## Volume per atom, refractive index, birefringence and static permittivity of crystals that contain magnesium

The table below lists 6 crystals that contain magnesium. For each crystal it gives the volume per atom, refractive index, birefringence and static permittivity. All values were calculated with PBE in VASP. The method PBE usually gives slightly larger volumes than measured. This in turn gives slightly lower densities.

```
crystal            volume per atom (Å³)  long-wavelength refractive index  birefringence, extraordinary less ordinary index  static relative permittivity
MgSe (R3m)                         26.9                               2.2                                            0.0100                           7.3
Mg4Te3Se (P-43m)                   32.4                               2.3                                            0.0000                           7.9
BaNa2MgP2O8 (P-3)                  12.5                               1.7                                           -0.0081                          11.1
MgZnSiGeO6 (R3)                     9.7                               1.9                                           -0.0494                          13.7
MgHfO3 (R3c)                       11.6                               2.0                                           -0.0224                          17.7
MgTiO3 (R3m)                       12.1                               2.2                                           -0.1743                          61.4
```

The volume per atom is largest for Mg4Te3Se. Its value is 32.4 Å³. The volume per atom is smallest for MgZnSiGeO6. Its value is 9.7 Å³. The volume per atom and the birefringence tend to move together. Where the volume per atom is larger, the birefringence is usually higher too. A few crystals may not follow this. Here is one exception. The volume per atom of Mg4Te3Se is 32.4 Å³, and that of MgSe is 26.9 Å³. So Mg4Te3Se has the larger volume per atom. But the birefringence of Mg4Te3Se is lower: 0.0000, compared with 0.0100 for MgSe.